**Minimum direct gap and ionisation energy for a set of films with (11-20) faces**

The table below lists the minimum direct gap and ionisation energy of 16 films with (11-20) faces, as calculated with HSE03 in VASP. Before these calculations, the structures were relaxed with a different method, PBEsol.

```
crystal           crystal structure    film  minimum direct gap (eV)  ionisation energy (eV)
Mg2BrCl3(11-20)               P-6m2   4.3 Å                    4.658                    7.77
AgHF2(11-20)                   R-3m   5.6 Å                    3.694                    7.05
CdO(11-20)                 wurtzite   7.3 Å                    1.720                    6.68
MgZnO2(11-20)                  P3m1   8.2 Å                    3.371                    6.57
Zn3BeSeS3(11-20)               P3m1   9.4 Å                    3.435                    6.28
Be3CdSeS3(11-20)                R3m   7.2 Å                    3.097                    6.11
AlInP2(11-20)                   R3m   4.0 Å                    2.722                    6.07
Al2GaP2N(11-20)                P3m1   7.3 Å                    2.091                    5.98
CdTe(11-20)                wurtzite   9.2 Å                    2.297                    5.78
Tl3IBr2(11-20)                P-6m2   4.5 Å                    3.426                    5.57
In3SbAsP(11-20)                P3m1   4.4 Å                    2.120                    5.36
B2PN(11-20)                     R3m   8.7 Å                    1.624                    5.14
Ge2SnSe2S(11-20)               P3m1   7.9 Å                    1.217                    4.97
Pb4SeS3(11-20)                 R-3m   8.4 Å                    1.743                    4.92
GeSnTeSe(11-20)                 R3m   6.3 Å                    0.776                    4.65
BaAlSiH(11-20)                 P3m1  10.8 Å                    1.059                    3.89
```

On the whole, crystals with a larger minimum direct gap also have a higher ionisation energy. Consider, as a counterexample, Tl3IBr2(11-20) and CdO(11-20). The minimum direct gap is 3.426 eV for Tl3IBr2(11-20) and 1.720 eV for CdO(11-20), whereas the ionisation energy is 5.57 eV and 6.68 eV, so the ionisation energy of Tl3IBr2(11-20) is lower despite its larger minimum direct gap. The ionisation energy is highest for Mg2BrCl3(11-20), which reaches 7.77 eV, and lowest for BaAlSiH(11-20), which has 3.89 eV. For CdO(11-20) and Pb4SeS3(11-20), the minimum direct gaps are nearly equal (1.720 eV, 1.743 eV), whereas the ionisation energies, 6.68 eV and 4.92 eV, differ markedly.